Calculated minimum direct gap, ionisation energy and electron affinity of films that contain magnesium

Here we give the minimum direct gap, ionisation energy and electron affinity of 10 films that contain magnesium. The values come from r2SCAN+rVV10 calculations in VASP. The atomic positions and cells had been relaxed with r2SCAN before these runs.

| crystal | crystal structure | film | minimum direct gap (eV) | ionisation energy (eV) | electron affinity (eV) |
|---|---|---|---|---|---|
| MgSiO3(001) | C2/c | 7.4 Å | 3.9 | 6.181 | 2.42 |
| MgBeHgS3(11-20) | P3m1 | 3.9 Å | 2.8 | 6.172 | 3.33 |
| MgTe(11-20) | wurtzite | 13.7 Å | 3.2 | 6.166 | 2.94 |
| MgZnO2(11-20) | P3m1 | 9.8 Å | 2.5 | 5.857 | 3.32 |
| Mg4PBr5(10-10) | P-62m | 13.6 Å | 3.0 | 5.791 | 2.94 |
| Mg2SeS(110) | P4/mmm | 8.0 Å | 2.9 | 5.761 | 2.83 |
| MgGeP2(010) | Pna2_1 | 16.3 Å | 1.9 | 5.673 | 4.05 |
| MgHf2O5(001) | Cmcm | 10.4 Å | 4.3 | 5.656 | 1.55 |
| MgSiAs2(110) | I-42d | 4.2 Å | 1.5 | 5.642 | 4.23 |
| MgSiN2(11-20) | R-3m | 4.2 Å | 0.8 | 4.135 | 3.31 |

The electron affinity ranges from 1.55 eV for MgHf2O5(001) to 4.23 eV for MgSiAs2(110). The electron affinity and the minimum direct gap tend to move in opposite ways. A larger electron affinity usually comes with a smaller minimum direct gap. Compare MgBeHgS3(11-20) and MgSiN2(11-20): electron affinity 3.33 eV and 3.31 eV, minimum direct gap 2.8 eV and 0.8 eV. Here the crystal with the larger electron affinity has the larger minimum direct gap, against the trend.